**Calculated net spin moment per atom and volume per atom of crystals of space group R3m**

For 9 crystals of space group R3m, we calculated the net spin moment per atom and volume per atom with PBEsol, using VASP, and the results are collected in the table below. The mean atomic mass is included for reference and is obtained from the formula alone, not from the calculations.

```
crystal      net moment per atom (μB)  volume per atom (Å³)  mean atomic mass (u)
LiFeNi3AgO8                     0.016                   9.9                 33.91
Nb2AlCo7Mo3                     0.034                  12.5                 70.24
Zn4CuO5                         0.040                  11.7                 40.51
Al2CoCu2                        0.177                  12.5                 48.00
NaTiBrN                         0.229                  15.8                 41.19
GaFeP2O6                        0.500                  12.6                 28.35
Cr3PO7                          0.818                  11.3                 27.18
GdB3C3                          1.000                   9.8                 32.24
AlFe4Pd2Bi                      1.267                  14.2                 84.02
```

Of all the entries, AlFe4Pd2Bi reaches the largest net spin moment per atom, 1.267 μB, whereas LiFeNi3AgO8 shows the smallest, 0.016 μB. The net spin moment per atom does not follow the volume per atom in any evident way across this set. LiFeNi3AgO8 and GdB3C3 have nearly the same volume per atom (9.9 Å³ and 9.8 Å³), but their net spin moment per atom differs clearly, at 0.016 μB and 1.000 μB.